### Transverse speed of sound, Poisson's ratio, density and shear modulus across crystals of space group Fm-3m that contain oxygen

The 12 crystals of space group Fm-3m that contain oxygen in the table below are compared by their transverse speed of sound, Poisson's ratio, density and shear modulus. Every entry is a calculated value, obtained with r2SCAN as implemented in VASP 6.6.1.

```
crystal,transverse speed of sound (km/s),Poisson's ratio,density (g/cm³),shear modulus (GPa)
K2TaNbO6,4.703,0.2371,5.83,128.9
Cs2NbSbO6,4.201,0.2071,6.86,121.0
Sr2NbAlO6,4.623,0.2388,5.50,117.5
Ca2NbAlO6,5.106,0.2525,4.36,113.7
Ba2HfTiO6,3.922,0.2388,7.31,112.5
Ba2TiMoO6,4.052,0.2552,6.57,107.9
Rb2NbBiO6,3.988,0.2098,6.73,107.0
BaSrNb2O6,3.862,0.2867,6.24,93.1
Ba2InOsO6,3.276,0.2740,7.99,85.7
Ba2YNbO6,3.745,0.2587,6.06,85.0
Ba2NiWO6,3.029,0.2897,7.73,70.9
Ba2MnTeO6,3.234,0.2752,6.62,69.2
```

- Where the transverse speed of sound is higher, the density is generally lower.
- The trend fails for Cs2NbSbO6 against Ba2YNbO6: Cs2NbSbO6 leads in transverse speed of sound (4.201 km/s against 3.745 km/s), but its density is higher (6.86 g/cm³ against 6.06 g/cm³).
- The comparison of Ba2HfTiO6 with Ba2MnTeO6 yields a further exception. Here Ba2HfTiO6 shows the higher transverse speed of sound, 3.922 km/s against 3.234 km/s for Ba2MnTeO6, and still its density is higher, namely 7.31 g/cm³ rather than 6.62 g/cm³.
- The highest density in the table belongs to Ba2InOsO6 (7.99 g/cm³), the lowest to Ca2NbAlO6 (4.36 g/cm³).